Volume per atom, density, formation energy and minimum direct gap of crystals of four elements

Unnamed-code calculations at the PBE level were carried out for 11 crystals of four elements, and the resulting volume per atom, density, formation energy and minimum direct gap are tabulated below.

```json
[
  {"crystal": "SnPbTeS (R3m)", "volume per atom (Å³)": 30.057, "density (g/cm³)": 6.71, "formation energy (eV/atom)": -0.395, "minimum direct gap (eV)": 0.29},
  {"crystal": "Zn2Cd4TeS5 (P3m1)", "volume per atom (Å³)": 25.564, "density (g/cm³)": 4.70, "formation energy (eV/atom)": -0.634, "minimum direct gap (eV)": 0.26},
  {"crystal": "SrLiSbS3 (P2_1/c)", "volume per atom (Å³)": 25.008, "density (g/cm³)": 3.46, "formation energy (eV/atom)": -1.193, "minimum direct gap (eV)": 1.64},
  {"crystal": "Al4SbAsP2 (Pm)", "volume per atom (Å³)": 23.661, "density (g/cm³)": 3.22, "formation energy (eV/atom)": -0.421, "minimum direct gap (eV)": 0.66},
  {"crystal": "Al2GaAsP2 (Imm2)", "volume per atom (Å³)": 21.735, "density (g/cm³)": 3.32, "formation energy (eV/atom)": -0.524, "minimum direct gap (eV)": 1.60},
  {"crystal": "Ba2InSbO6 (R-3)", "volume per atom (Å³)": 14.732, "density (g/cm³)": 6.84, "formation energy (eV/atom)": -2.102, "minimum direct gap (eV)": 0.90},
  {"crystal": "HfSnPb2O6 (P4mm)", "volume per atom (Å³)": 14.438, "density (g/cm³)": 9.29, "formation energy (eV/atom)": -1.929, "minimum direct gap (eV)": 2.55},
  {"crystal": "SrSn2PbO6 (P4mm)", "volume per atom (Å³)": 14.045, "density (g/cm³)": 7.43, "formation energy (eV/atom)": -1.737, "minimum direct gap (eV)": 1.74},
  {"crystal": "TiZn2SnO6 (C2/m)", "volume per atom (Å³)": 12.574, "density (g/cm³)": 5.19, "formation energy (eV/atom)": -1.919, "minimum direct gap (eV)": 2.20},
  {"crystal": "ScAl2BiO6 (R32)", "volume per atom (Å³)": 10.442, "density (g/cm³)": 6.42, "formation energy (eV/atom)": -2.546, "minimum direct gap (eV)": 2.51},
  {"crystal": "ZrHf2SiO8 (R3m)", "volume per atom (Å³)": 10.367, "density (g/cm³)": 8.07, "formation energy (eV/atom)": -2.873, "minimum direct gap (eV)": 2.48}
]
```

Among the crystals listed, SnPbTeS has the largest volume per atom, at 30.057 Å³, and ZrHf2SiO8 the smallest, at 10.367 Å³. Where the formation energy is higher, the volume per atom is, as a rule, larger too. This tendency is not followed by Al4SbAsP2 and Zn2Cd4TeS5. Although Al4SbAsP2 has the higher formation energy (−0.421 eV/atom against −0.634 eV/atom), its volume per atom is smaller (23.661 Å³ against 25.564 Å³). The tendency is likewise not followed by Al2GaAsP2 and SrLiSbS3. The higher formation energy is found for Al2GaAsP2 (−0.524 eV/atom, compared with −1.193 eV/atom for SrLiSbS3), while the volume per atom of Al2GaAsP2, 21.735 Å³, is smaller than that of SrLiSbS3, 25.008 Å³. When the 6 crystals that contain oxygen are taken separately, their mean volume per atom is 12.766 Å³, against 25.205 Å³ for all others.